### Calculated maximum atomic spin moment, band gap and minimum optical phonon frequency for crystals that contain sulfur

What follows is a table of maximum atomic spin moment, band gap and minimum optical phonon frequency for 6 crystals that contain sulfur, all of it calculated with PBEsol in GPAW.

\begin{tabular}{lrrr}
\hline
crystal & max. spin moment of an atom (μB) & band gap (eV) & min. optical phonon at Γ (cm⁻¹) \\
\hline
KMnCuS2 (I-4m2) & 3.946 & 0.159 & 84.6 \\
MnZnS2 (P-3m1) & 4.052 & 0.000 & 82.5 \\
Mn2SeS (R-3m) & 3.913 & 0.220 & 90.2 \\
NaCrS2 (R-3m) & 2.727 & 0.873 & 142.2 \\
MnCdS2 (P-3m1) & 4.138 & 0.000 & 73.7 \\
MnCdS2 (P3m1) & 4.189 & 0.343 & 49.2 \\
\hline
\end{tabular}

The minimum optical phonon frequencies range from 49.2 cm⁻¹ for MnCdS2 (P3m1) up to 142.2 cm⁻¹ for NaCrS2. Ranking these crystals by minimum optical phonon frequency gives precisely the opposite ranking to the one by maximum atomic spin moment.